Net spin moment per atom and band gap on the k-point mesh across crystals of three elements

This table gives net spin moment per atom and band gap on the k-point mesh for 8 crystals of three elements. Calculations done in VASP at the r2SCAN level. Note on geometry. Relaxed earlier with PBE+U, a different method. Zero stands for any gap under 0.1 eV. Mean atomic mass here is a formula value, not an output of the runs.

<table>
<tr><th>crystal</th><th>structure</th><th>mean atomic mass (u)</th><th>net moment per atom (μB)</th><th>gap on the k-point mesh (eV)</th></tr>
<tr><td>InFeF6</td><td>P4_2nm</td><td>35.58</td><td>0.62</td><td>2.82</td></tr>
<tr><td>Rb3CrO3</td><td>P2_13</td><td>50.91</td><td>0.43</td><td>0.77</td></tr>
<tr><td>Ba4Cr3O10</td><td>I4/mmm</td><td>50.90</td><td>0.35</td><td>0.00</td></tr>
<tr><td>V6PbO15</td><td>Cm</td><td>34.22</td><td>0.09</td><td>0.00</td></tr>
<tr><td>V2Cu3O8</td><td>P-1</td><td>32.35</td><td>0.00</td><td>1.04</td></tr>
<tr><td>Ni2Sn3O8</td><td>C2</td><td>46.27</td><td>0.00</td><td>0.50</td></tr>
<tr><td>Cs2NiF5</td><td>C2/m</td><td>52.44</td><td>0.00</td><td>1.09</td></tr>
<tr><td>Fe2Co3O6</td><td>Pnnm</td><td>34.95</td><td>0.00</td><td>0.28</td></tr>
</table>

InFeF6 and Fe2Co3O6 have nearly the same mean atomic mass (35.58 u and 34.95 u). Their net spin moments per atom differ clearly: 0.62 μB and 0.00 μB. Mean atomic mass and net spin moment per atom do not follow each other here in any clear way.